# The density, transverse speed of sound, Young's modulus and Poisson's ratio of crystals of space group I4/mmm

The table below holds the density, transverse speed of sound, Young's modulus and Poisson's ratio of 13 crystals of space group I4/mmm. All values were calculated with EAM in LAMMPS 22 Jul 2025.

| crystal | density (g/cm³) | transverse speed of sound (km/s) | Young's modulus (GPa) | Poisson's ratio |
|---|---|---|---|---|
| Cu2Pb | 10.4 | 1.47 | 61.91 | 0.378 |
| Al2Ni5Pt | 9.1 | 2.11 | 109.95 | 0.356 |
| Au3Pt5 | 19.5 | 1.55 | 126.26 | 0.353 |
| FeCoNi4Pt6 | 16.6 | 1.86 | 158.08 | 0.379 |
| Co2Cu | 8.8 | 2.64 | 162.88 | 0.324 |
| CoNiPt2 | 16.5 | 1.92 | 167.38 | 0.375 |
| Al2NiPt5 | 15.6 | 2.05 | 179.13 | 0.372 |
| Fe2NiPt5 | 17.8 | 1.95 | 186.63 | 0.371 |
| Ni8W | 10.7 | 2.59 | 192.69 | 0.336 |
| Co2Ni5Pt | 11.2 | 2.56 | 196.69 | 0.332 |
| Ta8W | 17.0 | 2.08 | 197.04 | 0.337 |
| Fe4Pt | 11.9 | 2.69 | 228.02 | 0.319 |
| Ti2TaW5 | 15.1 | 2.72 | 287.75 | 0.290 |

The Young's modulus and the transverse speed of sound tend to increase together across the table. An exception is CoNiPt2: its Young's modulus is higher than that of Al2Ni5Pt (167.38 GPa against 109.95 GPa), yet its transverse speed of sound is lower (1.92 km/s against 2.11 km/s).

Ta8W likewise departs from the trend. With a higher Young's modulus than Co2Cu (197.04 GPa against 162.88 GPa), it has a transverse speed of sound that is lower, 2.08 km/s against 2.64 km/s. The 3 crystals that contain tungsten have a mean Young's modulus of 225.83 GPa, the others one of 157.69 GPa.